Listed here are 8 crystals that contain lutetium, each with its band gap and density as calculated in VASP 6.6.1 at the PBEsol level.

```
crystal    structure  band gap (eV)  density (g/cm³)
Lu2NbVO8          C2           2.61             7.46
LuSe       rock salt           0.00             9.87
SmLuCl6          P-6           0.00             4.84
NaLuAl4           Pm           0.00             4.22
CsLuTi2O6       Amm2           2.42             6.63
LuFe2Si2      I4/mmm           0.00             8.11
NaLuRhSb       F-43m           0.00             9.43
LuNbC2          R-3m           0.00             9.86
```

The density does not follow the band gap in any recognisable pattern across this set. LuSe shows the highest density in this set, 9.87 g/cm³, and NaLuAl4 the lowest, 4.22 g/cm³.